Mean nearest-neighbour distance, density of states near the Fermi level and density computed for crystals that contain sulfur

For 11 crystals that contain sulfur we compute the mean nearest-neighbour distance, density of states near the Fermi level and density with PBEsol, using VASP, and collect the results in the table below. We derive the mean atomic mass from the formula alone, not from the calculations.

| crystal | mean nearest-neighbour distance (Å) | DOS within 0.2 eV of the Fermi level (states/eV per atom) | mean atomic mass (u) | density (g/cm³) |
|---|---|---|---|---|
| Tl2Ni3S2 (R-3m) | 2.3180 | 0.62 | 92.71 | 9.28 |
| Ba2ZrSnS6 (P4/mmm) | 2.6958 | 0.24 | 67.70 | 4.51 |
| Li2VFeS4 (C2/m) | 2.3466 | 0.69 | 31.11 | 3.63 |
| LiScNbS4 (P2/m) | 2.4833 | 0.31 | 39.01 | 3.52 |
| Cd2Cu3Se2S3 (R3m) | 2.3411 | 0.58 | 66.96 | 5.29 |
| MoSO (P4/nmm) | 2.2381 | 0.55 | 48.00 | 5.82 |
| VMo2S4 (C2/m) | 2.3719 | 0.56 | 53.01 | 5.74 |
| Fe2Ni3S2 (R-3m) | 2.2191 | 1.08 | 50.27 | 6.61 |
| WTeS6 (P4/mmm) | 2.3600 | 0.70 | 62.98 | 3.65 |
| PtRuS4 (Cmmm) | 2.3165 | 0.89 | 70.73 | 6.71 |
| ZrTeS5 (Amm2) | 2.3622 | 0.41 | 54.16 | 3.08 |

The mean nearest-neighbour distance spans a range from 2.2191 Å for Fe2Ni3S2 to 2.6958 Å for Ba2ZrSnS6. Crystals with a larger mean nearest-neighbour distance mostly have a lower density of states near the Fermi level. Compare WTeS6 with MoSO. The mean nearest-neighbour distance of WTeS6 is larger (2.3600 Å against 2.2381 Å), while its density of states near the Fermi level is higher (0.70 states/eV per atom against 0.55 states/eV per atom). For MoSO the mean nearest-neighbour distance is 2.2381 Å, for Fe2Ni3S2 it is 2.2191 Å, almost the same. The density of states near the Fermi level, in contrast, differs clearly: 0.55 states/eV per atom and 1.08 states/eV per atom.